Molybdenum vacancies, outward shift of the neighbours and maximum shift of a host atom

8 molybdenum vacancies, outward shift of the neighbours and maximum shift of a host atom. All values calculated with PBE+D3(BJ) in VASP.

```
crystal      crystal structure                                                                                          defect  mean outward shift of neighbours (Å)  max. shift of a host atom (Å)
Mo2TeSe2S                 P3m1  Mo vacancy (next to 3 Se and 3 Te), +1.6% biaxial strain in the (0001) plane, cell of 23 atoms                                 −0.09                           0.14
MoSeS                    P-6m2           Mo vacancy (next to 6 Se), +0.8% biaxial strain in the (0001) plane, cell of 23 atoms                                 −0.08                           0.09
WMoTe2S2                  P3m1                                                                    Mo vacancy, cell of 23 atoms                                 −0.06                           0.15
WMoSe2S2                    Pm                                             Mo vacancy (next to 2 S and 4 Se), cell of 23 atoms                                 −0.02                           0.40
TaMoSe4                  P-6m2                                                                    Mo vacancy, cell of 23 atoms                                 −0.02                           0.03
TaMoTeS3                  P3m1                                                                    Mo vacancy, cell of 23 atoms                                  0.02                           0.09
NbWMo2S8                  P3m1                                                      Mo vacancy (site 1 of 2), cell of 35 atoms                                  0.06                           0.11
Ta2Mo2Se3S5                 Pm                                             Mo vacancy (next to 5 S and 1 Se), cell of 23 atoms                                  0.11                           0.63
```

In this table, maximum shift of a host atom does not follow outward shift of the neighbours in any clear way. The largest outward shift of the neighbours belongs to the Mo vacancy in Ta2Mo2Se3S5, at 0.11 Å. The smallest belongs to the Mo vacancy in Mo2TeSe2S, at −0.09 Å.